For 16 crystals of space group P-62m, elastic constant C44 and Debye temperature were calculated with PET-OMat-S using UPET and are tabulated below.

\begin{tabular}{lrr}
\hline
crystal & C44 (GPa) & elastic Debye temperature (K) \\
\hline
ThNiPb & 36 & 186.8 \\
La2Zn6Sn3 & 31 & 241.0 \\
ZrHfSn & 65 & 270.8 \\
ZrHfAl2Fe2 & 84 & 319.1 \\
Zr3Ta3NiGe2 & 74 & 331.7 \\
TiMoGe & 74 & 385.2 \\
Ti3Pd3Si2Ge & 85 & 391.5 \\
Ti3Ta3SiGe2 & 106 & 394.8 \\
NiReP & 81 & 410.9 \\
RuWSi & 102 & 420.7 \\
CoMoGe & 101 & 427.6 \\
TiTaSi & 112 & 430.6 \\
LiRuP & 77 & 483.7 \\
TiMoSi & 90 & 489.9 \\
Sc3Al3Ga2Ni & 92 & 500.5 \\
FeCoP & 107 & 561.6 \\
\hline
\end{tabular}

The Debye temperature is highest for FeCoP (561.6 K) and lowest for ThNiPb (186.8 K). Where the Debye temperature is higher, the elastic constant C44 is mostly higher as well. The trend does not hold for LiRuP and Ti3Ta3SiGe2. LiRuP has the higher Debye temperature, 483.7 K against 394.8 K, but its elastic constant C44 is lower, 77 GPa against 106 GPa.